Elastic constant C11, bulk modulus and maximum zone-centre phonon frequency without LO shift for crystals that contain oxygen

The table below lists the elastic constant C11, bulk modulus and maximum zone-centre phonon frequency without LO shift of 10 crystals that contain oxygen, calculated with MACE-MPA-0 in MACE.

<table>
<tr><th>crystal</th><th>C11 (GPa)</th><th>bulk modulus (GPa)</th><th>max. phonon at Γ, no LO shift (cm⁻¹)</th></tr>
<tr><td>PbTiO3 (cubic perovskite)</td><td>286</td><td>176</td><td>458.28</td></tr>
<tr><td>SrTi3O6 (P4/mmm)</td><td>293</td><td>178</td><td>721.56</td></tr>
<tr><td>BaSrRu2O6 (Fm-3m)</td><td>230</td><td>165</td><td>609.42</td></tr>
<tr><td>EuSnSO2 (P4/mmm)</td><td>234</td><td>92</td><td>581.65</td></tr>
<tr><td>Ba2TiPbO6 (Fm-3m)</td><td>227</td><td>131</td><td>690.74</td></tr>
<tr><td>KNbSO2 (P4mm)</td><td>126</td><td>64</td><td>474.31</td></tr>
<tr><td>Ba3GeO (Pm-3m)</td><td>79</td><td>41</td><td>160.35</td></tr>
<tr><td>Zr2Hf2SnO10 (R-3m)</td><td>370</td><td>242</td><td>605.04</td></tr>
<tr><td>InCuGe2O6 (R3)</td><td>286</td><td>134</td><td>602.64</td></tr>
<tr><td>HfNbO4 (I-4m2)</td><td>250</td><td>139</td><td>451.66</td></tr>
</table>

Among these crystals, the highest bulk modulus belongs to Zr2Hf2SnO10, at 242 GPa, and the lowest to Ba3GeO, at 41 GPa. There is a tendency for the elastic constant C11 to be higher where the bulk modulus is higher. This does not hold for BaSrRu2O6 and InCuGe2O6. The bulk modulus of BaSrRu2O6 is higher (165 GPa against 134 GPa), while its elastic constant C11 is lower (230 GPa against 286 GPa).